# Table: maximum zone-centre phonon frequency without LO shift, volume per atom, minimum direct gap and refractive index for crystals that contain caesium

This table lists the maximum zone-centre phonon frequency without LO shift, volume per atom, minimum direct gap and refractive index of 10 crystals that contain caesium. All values were calculated with PBEsol in Quantum ESPRESSO 7.5.

| crystal | structure | max. phonon at Γ, no LO shift (cm⁻¹) | volume per atom (Å³) | minimum direct gap (eV) | long-wavelength refractive index |
|---|---|---|---|---|---|
| Cs2BrCl | P4/mmm | 93.97 | 35.9 | 4.70 | 1.76 |
| CsCl | P6_3/mmc | 108.49 | 50.3 | 4.58 | 1.47 |
| Cs3RbCl4 | Im-3m | 124.34 | 32.6 | 4.99 | 1.71 |
| Cs3BrCl2 | P-6m2 | 144.46 | 42.3 | 4.48 | 1.61 |
| Cs2AgSbBr6 | Fm-3m | 172.62 | 34.0 | 1.84 | 2.47 |
| CsAu2Br3 | Cmcm | 200.61 | 31.9 | 1.40 | 2.21 |
| Cs2NaYBr6 | Fm-3m | 201.52 | 35.3 | 4.18 | 1.78 |
| CsKMgTe2 | P-4m2 | 227.45 | 40.5 | 1.54 | 2.23 |
| Cs2HgSe2 | Pbam | 256.91 | 39.6 | 1.93 | 2.07 |
| CsCdF3 | cubic perovskite | 374.69 | 17.8 | 4.37 | 1.64 |

In this set, Cs3RbCl4 has the largest minimum direct gap: 4.99 eV. CsAu2Br3 lies at the other end, with 1.40 eV. Now compare refractive index and minimum direct gap. Crystals with a higher refractive index mostly have a smaller minimum direct gap. This is a tendency, not a strict rule. Not every pair follows the trend. For Cs2BrCl the refractive index is 1.76 and the minimum direct gap is 4.70 eV. For Cs3BrCl2 they are 1.61 and 4.48 eV. So Cs2BrCl has the higher refractive index, but its minimum direct gap is larger. Split the table in two. The 4 crystals that contain chlorine have a mean minimum direct gap of 4.69 eV. The others have a mean of 2.54 eV.